# Effective electron mass, minimum direct gap and mean nearest-neighbour distance of crystals that contain niobium

For 9 crystals that contain niobium we calculated the effective electron mass, minimum direct gap and mean nearest-neighbour distance with PBEsol, using VASP 6.6.1. The results are collected in the table below.

```
crystal,electron mass (mₑ),minimum direct gap (eV),mean nearest-neighbour distance (Å)
ScNbSi2O8 (I-4m2),1.88,3.2,1.70
CaTaNbO6 (F-43m),0.37,1.8,2.05
Li3TaNb2O9 (Cmmm),0.40,2.1,2.01
LuYTaNbO8 (P2),2.71,3.8,1.97
ScNbO4 (P2_1/c),0.74,2.4,1.98
Sr2NbSbO6 (I4/m),0.47,1.2,2.13
NbAlO4 (Pmn2_1),1.25,2.5,1.86
Li4LaNbN4 (P2/m),0.51,0.9,2.04
Li2NbAsO6 (R3),1.11,3.0,1.90
```

A larger minimum direct gap is, on the whole, accompanied by a larger effective electron mass. This tendency is not without exceptions. CaTaNbO6 has a larger minimum direct gap than Li4LaNbN4 (1.8 eV against 0.9 eV), yet its effective electron mass is smaller (0.37 mₑ against 0.51 mₑ). The largest effective electron mass in the table is that of LuYTaNbO8 (2.71 mₑ), and the smallest is that of CaTaNbO6 (0.37 mₑ).

Whether all of these crystals can be prepared is not something the present calculations can decide, and several exist only on paper.